This table collects calculated densities of states near the Fermi level for 9 crystals that contain molybdenum. The calculations were carried out in CP2K with PBE. The geometries come from an earlier relaxation with rev-vdW-DF2. It should be said that the mean atomic mass is taken from the formula and is not an output of the calculations.

```
crystal      structure  mean atomic mass (u)  DOS within 0.2 eV of the Fermi level (states/eV per atom)
CrMoO6            Amm2                    30                                                       0.14
VMoS4            P-6m2                    46                                                       0.23
ReMoO6            Amm2                    47                                                       0.18
MoSnS4           P-3m1                    57                                                       0.24
MoSnSe3S          P3m1                    81                                                       0.39
ReMoSe4          P-6m2                   100                                                       0.61
TiMoTe4           P2/m                   109                                                       0.74
PtMo2Te4Se2       P3m1                   117                                                       0.45
PtMoTe4          P-6m2                   134                                                       0.45
```

TiMoTe4 comes out with the highest density of states near the Fermi level in the table, 0.74 states/eV per atom, whilst CrMoO6 has the lowest density of states near the Fermi level, 0.14 states/eV per atom. There is a general tendency for the density of states near the Fermi level to be higher where the mean atomic mass is higher. PtMoTe4 and TiMoTe4 are a case where the tendency fails, since PtMoTe4 has the higher mean atomic mass (134 u compared with 109 u) but a density of states near the Fermi level that is lower (0.45 states/eV per atom compared with 0.74 states/eV per atom). The mean density of states near the Fermi level is 0.55 states/eV per atom for the 3 crystals that contain tellurium and 0.30 states/eV per atom for all the others.